The table lists the distance to the site's neighbours and change in volume per atom of 11 chlorine-doped crystals. All values were calculated with PBE+D3(BJ) in VASP.

```
crystal	crystal structure	defect	mean distance to neighbours (Å)	change in volume (%)
HfTeS	P-6m2	Cl-doped, cell of 24 atoms	2.75	0.88
NbW2MoSe8	Pmm2	Cl-doped, cell of 24 atoms	2.47	-1.70
InBi3Se3S3	Cm	Cl-doped, cell of 30 atoms	3.14	0.78
TiMoSe2S2	P3m1	Cl-doped, cell of 36 atoms	2.49	-0.38
NbMo3Se8	Pmm2	Cl-doped, cell of 24 atoms	2.47	-1.44
Hf2Sn2Se5S3	Pm	Cl-doped, cell of 24 atoms	2.75	0.06
HfS2	CdI2 type	Cl-doped, cell of 27 atoms	2.66	-0.21
WS2	P6_3/mmc	Cl-doped, +2% biaxial strain in the (0001) plane, cell of 24 atoms	2.54	0.07
SnO	P4/nmm	Cl-doped, cell of 32 atoms	2.63	1.54
Pt4Te3Se5	P3m1	Cl-doped, cell of 36 atoms	2.60	-0.39
Mo2TeSe2S	P3m1	Cl-doped, +1.6% biaxial strain in the (0001) plane, cell of 24 atoms	2.48	-0.21
```

Of all entries, Cl-doped SnO shows the largest change in volume per atom (1.54 %). The smallest change in volume per atom belongs to Cl-doped NbW2MoSe8 (-1.70 %). Crystals with a larger distance to the site's neighbours mostly have a larger change in volume per atom as well. The tendency has exceptions.

Compare Cl-doped Hf2Sn2Se5S3 with Cl-doped SnO. The distance to the site's neighbours of Cl-doped Hf2Sn2Se5S3 is larger, at 2.75 Å versus 2.63 Å. Its change in volume per atom, at 0.06 % versus 1.54 %, is smaller all the same. Cl-doped HfS2 too goes against the tendency when set beside Cl-doped WS2. It has the larger distance to the site's neighbours of the two, 2.66 Å compared with 2.54 Å for Cl-doped WS2. Its change in volume per atom, -0.21 %, is smaller than the 0.07 % found for Cl-doped WS2. Averaged over the 4 crystals that contain molybdenum, the change in volume per atom is -0.93 %. Averaged over all others, it is 0.39 %. A similar distance to the site's neighbours does not mean a similar change in volume per atom. Cl-doped NbW2MoSe8 has 2.47 Å and -1.70 %, while Cl-doped TiMoSe2S2 has 2.49 Å and -0.38 %.